For 16 films that contain oxygen I ran PBE calculations in VASP to get the work function, net spin moment per atom and density of states near the Fermi level. The values are in the table.

```
crystal	crystal structure	film	work function (eV)	net moment per atom (μB)	DOS within 0.2 eV of the Fermi level (states/eV per atom)
Eu2O3(0001)	P-3m1	11.9 Å	5.3	2.4	1.5
MnO(110)	rock salt	4.7 Å	3.4	2.3	0.6
Mn2FeO3(110)	–	9 Å, Fe at the surface	3.8	2.1	0.8
Fe2NiO3(001)	–	13 Å, Fe at the surface	3.9	1.7	0.8
FeCuSeO(11-20)	P3m1	3.5 Å	5.3	1.0	1.0
NiO(001)	–	8 Å, Ni at the surface	4.4	0.9	0.5
MoO2(100)	P4_2/mnm	11.7 Å	4.7	0.6	0.4
V3Mn2O10(001)	–	7 Å, Mn at the surface	4.8	0.6	0.2
SrRuO3(001)	Pnma	11.2 Å	4.3	0.4	0.4
V2SeO3(100)	–	9 Å, Se at the surface	5.2	0.4	0.5
TaVO4(100)	Cmmm	6.6 Å	4.5	0.3	0.3
VO2(001)	–	7 Å, V at the surface	4.8	0.2	0.4
Nb2V3O10(001)	–	7 Å, Nb at the surface	4.1	0.2	0.5
Ti2V3O10(001)	–	7 Å, Ti at the surface	3.9	0.2	0.4
TiVO4(100)	Pmn2_1	8.7 Å	4.5	0.2	0.3
TiTaO4(010)	Cmmm	10.2 Å	4.2	0.1	0.4
```

The net spin moment per atom runs from 0.1 μB for TiTaO4(010) up to 2.4 μB for Eu2O3(0001). Where the net spin moment per atom is larger, the density of states near the Fermi level is usually higher too. The rule is not strict. Compare V3Mn2O10(001) and Nb2V3O10(001). The net spin moment per atom of V3Mn2O10(001) is larger (0.6 μB against 0.2 μB), and still its density of states near the Fermi level is lower (0.2 states/eV per atom against 0.5 states/eV per atom). TaVO4(100) and TiTaO4(010) likewise do not fit. I get a larger net spin moment per atom for TaVO4(100) (0.3 μB) than for TiTaO4(010) (0.1 μB), and still the density of states near the Fermi level of TaVO4(100) (0.3 states/eV per atom) is lower than that of TiTaO4(010) (0.4 states/eV per atom). Mean net spin moment per atom: 1.7 μB over the 3 crystals that contain manganese, 0.7 μB over all others.